The table lists 7 crystals of space group P2_1/m with their band gap and formation energy. All values were calculated with r2SCAN+rVV10 in VASP 6.6.1.

| crystal | band gap (eV) | formation energy (eV/atom) |
|---|---|---|
| Sn2TeSe | 0.639 | -0.361 |
| Sn3Se3S | 0.000 | -0.455 |
| CrCoS2Br2 | 0.434 | -0.892 |
| Mo2SeS3 | 0.929 | -0.978 |
| ReWTeS3 | 0.000 | -0.508 |
| W2Se3S | 1.081 | -0.691 |
| GeSnSeS | 1.008 | -0.382 |

Knowing the band gap of a crystal here does not help to guess its formation energy. The highest formation energy belongs to Sn2TeSe, with -0.361 eV/atom. The lowest formation energy belongs to Mo2SeS3, with -0.978 eV/atom. Calculations like these do not tell us whether every crystal here can be made. Some exist only on paper.